For 8 films with (10-10) faces, the table lists ionisation energy, minimum direct gap and electron affinity. These are calculated values, obtained with rSCAN in VASP 6.6.1. The crystal structures themselves come from an earlier relaxation with PBEsol.

```
crystal            crystal structure                    film  ionisation energy (eV)  minimum direct gap (eV)  electron affinity (eV)
YF3(10-10)                     P-3m1                  17.0 Å                   9.494                     8.02                   1.526
AgCl(10-10)                 wurtzite                  14.6 Å                   6.690                     1.83                   4.859
Al5GaN6(10-10)                     –  9 Å, Al at the surface                   6.143                     3.30                   2.839
CdSe(10-10)                 wurtzite                   7.5 Å                   5.970                     1.72                   4.251
AlN(10-10)                  wurtzite                  13.5 Å                   5.927                     3.26                   2.794
Al3GaIn2N6(10-10)                  –  9 Å, In at the surface                   5.335                     1.50                   3.834
GaAs(10-10)                 wurtzite                  13.8 Å                   5.158                     1.17                   3.987
Sc2Al3GaN6(10-10)                  –  9 Å, Sc at the surface                   4.014                     2.42                   1.632
```

Broadly, the larger the electron affinity, the smaller the minimum direct gap, though the rule is not strict. The trend breaks down for AgCl(10-10) and Al3GaIn2N6(10-10). Although AgCl(10-10) has the larger electron affinity of the two (4.859 eV and 3.834 eV), its minimum direct gap is larger than that of Al3GaIn2N6(10-10) (1.83 eV and 1.50 eV).